In a series of GPAW 26.7.0 calculations with PBEsol, the Poisson's ratio, transverse speed of sound and elastic constant C11 were determined for 15 crystals that contain gallium, and the table summarizes the outcome.

```json
[
  {"crystal": "Sc3GaC", "structure": "Pm-3m", "Poisson's ratio": 0.17, "transverse speed of sound (km/s)": 4.70, "C11 (GPa)": 249.39},
  {"crystal": "GaBAs2", "structure": "I-42d", "Poisson's ratio": 0.22, "transverse speed of sound (km/s)": 3.60, "C11 (GPa)": 174.17},
  {"crystal": "Al2GaAs3", "structure": "I-4m2", "Poisson's ratio": 0.26, "transverse speed of sound (km/s)": 3.09, "C11 (GPa)": 133.41},
  {"crystal": "YGa2", "structure": "P6/mmm", "Poisson's ratio": 0.22, "transverse speed of sound (km/s)": 2.98, "C11 (GPa)": 187.05},
  {"crystal": "Ga5BAs6", "structure": "P3m1", "Poisson's ratio": 0.26, "transverse speed of sound (km/s)": 2.90, "C11 (GPa)": 135.57},
  {"crystal": "AlGaCu", "structure": "half-Heusler", "Poisson's ratio": 0.30, "transverse speed of sound (km/s)": 2.89, "C11 (GPa)": 147.17},
  {"crystal": "GaAs", "structure": "zinc blende", "Poisson's ratio": 0.25, "transverse speed of sound (km/s)": 2.83, "C11 (GPa)": 109.39},
  {"crystal": "CaLiGa", "structure": "P-6m2", "Poisson's ratio": 0.29, "transverse speed of sound (km/s)": 2.20, "C11 (GPa)": 60.77},
  {"crystal": "NaGaS2", "structure": "I-42d", "Poisson's ratio": 0.36, "transverse speed of sound (km/s)": 1.95, "C11 (GPa)": 78.69},
  {"crystal": "GaCuHg2S4", "structure": "I-4", "Poisson's ratio": 0.35, "transverse speed of sound (km/s)": 1.93, "C11 (GPa)": 92.27},
  {"crystal": "Cs2LiGaCl6", "structure": "Fm-3m", "Poisson's ratio": 0.27, "transverse speed of sound (km/s)": 1.93, "C11 (GPa)": 37.55},
  {"crystal": "GaTe", "structure": "rock salt", "Poisson's ratio": 0.32, "transverse speed of sound (km/s)": 1.87, "C11 (GPa)": 110.88},
  {"crystal": "Ga2Te5", "structure": "I4/m", "Poisson's ratio": 0.16, "transverse speed of sound (km/s)": 1.80, "C11 (GPa)": 50.31},
  {"crystal": "Na2GaIn", "structure": "F-43m", "Poisson's ratio": 0.29, "transverse speed of sound (km/s)": 1.79, "C11 (GPa)": 40.02},
  {"crystal": "GaAgSe2", "structure": "P-4m2", "Poisson's ratio": 0.37, "transverse speed of sound (km/s)": 1.78, "C11 (GPa)": 89.43}
]
```

A general tendency emerges from the data, in that a higher elastic constant C11 is usually found in crystals with a higher transverse speed of sound. One pair that departs from this trend is Cs2LiGaCl6 and GaAgSe2. Although the transverse speed of sound of Cs2LiGaCl6 is higher (1.93 km/s compared with 1.78 km/s), its elastic constant C11 of 37.55 GPa is lower than the 89.43 GPa found for GaAgSe2. Within the table, Sc3GaC has the highest elastic constant C11, at 249.39 GPa, while Cs2LiGaCl6 has the lowest, at 37.55 GPa.